# Calculated band gaps for crystals of space group C2/m that contain oxygen

We calculated the band gaps of 8 crystals of space group C2/m that contain oxygen with PBE, using CP2K 2026.2, and list them in the table. The mean atomic mass needs no calculation of the crystal, since it follows from the formula alone. Band gaps calculated with PBE are usually smaller than measured ones.

```
crystal,mean atomic mass (u),band gap (eV)
SiO2,20,4.9
KScHf2O6,54,4.0
LuTaO4,70,3.8
LuScO3,54,3.7
LiNbO3,30,3.6
GeO2,35,1.1
LaInCu2O4,56,1.0
SnO2,50,0.6
```

The largest band gap belongs to SiO2 (4.9 eV) and the smallest to SnO2 (0.6 eV). In this table, the mean atomic mass and the band gap show no clear relation to each other. Along the series SiO2 4.9 eV, GeO2 1.1 eV, SnO2 0.6 eV, in which a single element moves down its group, the band gap falls at each step.